## Computed formation energy, density and mean nearest-neighbour distance for crystals that contain titanium

Calculations with LDA, run in VASP, supply the formation energy, density and mean nearest-neighbour distance of the 19 crystals that contain titanium in the table. The formula alone determines the mean atomic mass, so this column is not a calculated result.

| crystal | formation energy (eV/atom) | mean atomic mass (u) | density (g/cm³) | mean nearest-neighbour distance (Å) |
|---|---|---|---|---|
| MgTi (CsCl type) | 0.2880 | 36.09 | 3.4 | 2.8443 |
| MgTiO3 (C2/m) | -3.2607 | 24.03 | 3.6 | 1.8414 |
| Ti4C3N (Pm-3m) | -1.2653 | 30.19 | 5.2 | 2.1221 |
| ZrTiMn2O6 (R3) | -2.7018 | 34.50 | 5.3 | 1.9718 |
| HfTi3Si4 (Pmc2_1) | -0.8512 | 54.30 | 6.1 | 2.4712 |
| ZrTiSiGe (Pm) | -0.8362 | 59.95 | 6.2 | 2.5587 |
| TiVCo2Si2 (P2_1/m) | -0.7992 | 45.47 | 6.4 | 2.3217 |
| Hf2TiSe3S3 (P3m1) | -1.4293 | 81.99 | 6.5 | 2.5133 |
| Ti4CdSnC2 (P-6m2) | -0.7317 | 55.83 | 6.5 | 2.3057 |
| TiCu (P4/mmm) | -0.0698 | 55.71 | 7.0 | 2.6193 |
| La2TiBiO6 (P4/mmm) | -2.6816 | 63.07 | 7.4 | 2.1407 |
| TiPbSeO2 (P4/mmm) | -1.8239 | 73.21 | 7.7 | 2.2465 |
| HfTiO4 (P-4m2) | -3.6274 | 48.39 | 8.1 | 1.9702 |
| TiNbCu4 (F-43m) | 0.0644 | 65.83 | 8.5 | 2.5221 |
| HfTiSiGe (Pm) | -0.7784 | 81.77 | 8.6 | 2.5447 |
| TiVPb2O6 (P4/mmm) | -2.4602 | 60.92 | 8.8 | 2.0757 |
| TiPdPt2Si4 (Pm) | -0.6454 | 82.10 | 9.2 | 2.4415 |
| Hf2TiNb3N6 (P3m1) | -1.8156 | 63.97 | 10.2 | 2.1713 |
| TiWN (Cm) | -1.1699 | 81.90 | 11.7 | 2.0529 |

Of all entries, TiWN shows the highest density (11.7 g/cm³), while MgTi shows the lowest (3.4 g/cm³). The mean atomic mass and the density mostly rise together in this table. Compare Hf2TiSe3S3 with TiVPb2O6: the mean atomic mass of Hf2TiSe3S3, 81.99 u, exceeds that of TiVPb2O6, 60.92 u, yet the density of Hf2TiSe3S3, 6.5 g/cm³, is lower than the 8.8 g/cm³ of TiVPb2O6. The volume per atom explains why Hf2TiSe3S3 is less dense than TiVPb2O6 although its atoms are heavier: 20.921 Å³ for Hf2TiSe3S3, against 11.440 Å³ for TiVPb2O6. Averaged over the 3 crystals that contain nitrogen, the density comes to 9.0 g/cm³, compared with 6.8 g/cm³ for the rest.